**Worked example: work function, density of states near the Fermi level and mean nearest-neighbour distance of films with (100) faces**

A table of 11 films with (100) faces is given below, with the work function, density of states near the Fermi level and mean nearest-neighbour distance of each. These quantities were computed with rev-vdW-DF2, and CP2K was used for the calculations.

```
crystal              crystal structure                     film  work function (eV)  DOS within 0.2 eV of the Fermi level (states/eV per atom)  mean nearest-neighbour distance (Å)
WP2(100)                          C2/m                    7.4 Å               5.064                                                        0.6                                 2.44
Nb3Pt2W3Si6Ge4(100)                  –  12 Å, Pt at the surface               5.017                                                        0.5                                 2.65
PtGe2(100)                           –  12 Å, Ge at the surface               4.897                                                        0.5                                 2.49
SnP(100)                             –  12 Å, Sn at the surface               4.770                                                        0.3                                 2.63
NbWSi2Ge2(100)                       –  12 Å, Ge at the surface               4.653                                                        0.5                                 2.63
AlPt2Ge3(100)                        –  12 Å, Al at the surface               4.462                                                        0.5                                 2.48
Hf2Ge2SbAs(100)                      –   8 Å, As at the surface               4.429                                                        0.6                                 2.75
InAg(100)                            –   7 Å, In at the surface               4.293                                                        0.5                                 2.96
Nb2Mo3(100)                       C2/m                   19.4 Å               3.835                                                        0.6                                 2.68
Hf2Ta3(100)                       C2/m                   13.8 Å               3.544                                                        1.3                                 2.80
Hf2Nb3W3Si6Ge4(100)                  –  12 Å, Hf at the surface               3.513                                                        0.6                                 2.66
```

Of all crystals in the table, InAg(100) has the largest mean nearest-neighbour distance, 2.96 Å, while WP2(100) has the smallest mean nearest-neighbour distance, 2.44 Å. As a rule, crystals with a larger work function are seen to have a smaller mean nearest-neighbour distance, although there are exceptions. An exception to this tendency is formed by Nb3Pt2W3Si6Ge4(100) and AlPt2Ge3(100). The work function of Nb3Pt2W3Si6Ge4(100) is larger (5.017 eV against 4.462 eV), yet its mean nearest-neighbour distance (2.65 Å) is larger than that of AlPt2Ge3(100) (2.48 Å).